Computed values: maximum atomic spin moment and gap between filled and empty levels of point defects in crystals that contain tantalum

The table covers 7 point defects in crystals that contain tantalum. Its columns give the maximum atomic spin moment and gap between filled and empty levels, computed with PBE0@PBE in GPAW. The structures were relaxed beforehand with PBEsol.

| crystal | crystal structure | defect | max. spin moment of an atom (μB) | gap between filled and empty levels (eV) |
|---|---|---|---|---|
| Ta2O5 | C2/m | 5% P | 0.287 | 2.20 |
| LiTaGeO5 | C2/c | Ta vacancy, cell of 31 atoms | 0.538 | 1.23 |
| LaYTa2O8 | P2 | W-doped, cell of 24 atoms | 0.651 | 2.29 |
| YTaO4 | P2/c | W-doped, cell of 24 atoms | 0.661 | 2.26 |
| LiTaO3 | R3c | Ta-on-Li antisite, cell of 40 atoms | 0.679 | 1.55 |
| NaTaGeO5 | C2/c | Ta vacancy, cell of 31 atoms | 0.693 | 2.43 |
| TaAlO4 | P2/c | Mo-doped, cell of 24 atoms | 0.771 | 2.56 |

Crystals with a larger gap between filled and empty levels tend to have a larger maximum atomic spin moment as well. The rule is not strict. W-doped LaYTa2O8 and the Ta-on-Li antisite in LiTaO3 break the pattern. With 2.29 eV against 1.55 eV, W-doped LaYTa2O8 has the larger gap between filled and empty levels. Its maximum atomic spin moment of 0.651 μB is smaller than the 0.679 μB of the Ta-on-Li antisite in LiTaO3. The largest maximum atomic spin moment belongs to Mo-doped TaAlO4, with 0.771 μB. The smallest maximum atomic spin moment belongs to Ta2O5 with 5% P, with 0.287 μB.